The following table gives calculated values of volume per atom, Fermi velocity, density and maximum zone-centre phonon frequency without LO shift for 10 crystals with the antifluorite structure. All values were obtained with LDA in GPAW.

```
crystal  volume per atom (Å³)  mean Fermi velocity (×10⁵ m/s)  density (g/cm³)  max. phonon at Γ, no LO shift (cm⁻¹)
Al2Ni                   14.47                           9.097            4.308                                 324.9
Al2Co                   14.32                           5.791            4.362                                 339.4
Al2Rh                   16.11                           8.081            5.389                                 314.6
V2Co                    13.31                           2.355            6.686                                 248.4
Al2Au                   17.67                          10.933            7.861                                 271.8
Al2Ir                   16.33                           8.513            8.346                                 329.7
Zn2Pb                   21.86                          10.955            8.556                                 125.4
Ag2Sn                   21.03                          11.763            8.805                                 161.3
In2Pd                   20.63                          11.957            9.017                                 161.8
Ga2Au                   18.36                          11.298           10.143                                 159.1
```

In2Pd stands at the upper end of the range, with a Fermi velocity of 11.957 ×10⁵ m/s, and V2Co at the lower end, with 2.355 ×10⁵ m/s. A larger volume per atom is, for the most part, accompanied by a higher Fermi velocity. Zn2Pb departs from this tendency. Its volume per atom is larger than that of In2Pd (21.86 Å³ against 20.63 Å³), yet its Fermi velocity is lower (10.955 ×10⁵ m/s against 11.957 ×10⁵ m/s).